# Table of lattice parameter a, formation energy and shear modulus for crystals with the rock-salt structure that contain sulfur

Below are lattice parameter a, formation energy and shear modulus of 6 crystals with the rock-salt structure that contain sulfur. We calculated them with MACE at the MACE-MPA-0 level.

```
crystal,a (Å),formation energy (eV/atom),shear modulus (GPa)
PbS,6.0190,-0.543,25.23
GeS,5.4565,-0.202,32.21
SnS,5.8590,-0.403,21.04
ZnS,5.0925,-0.506,46.26
CeS,5.6971,-2.039,44.07
LuS,5.4034,-1.882,47.78
```

The shear modulus ranges from 21.04 GPa for SnS to 47.78 GPa for LuS. Crystals with a larger lattice parameter a mostly have a lower shear modulus. PbS and SnS go against this tendency. PbS has the larger lattice parameter a (6.0190 Å against 5.8590 Å), but its shear modulus is higher (25.23 GPa against 21.04 GPa). The shear modulus goes up and down along GeS 32.21 GPa, SnS 21.04 GPa, PbS 25.23 GPa.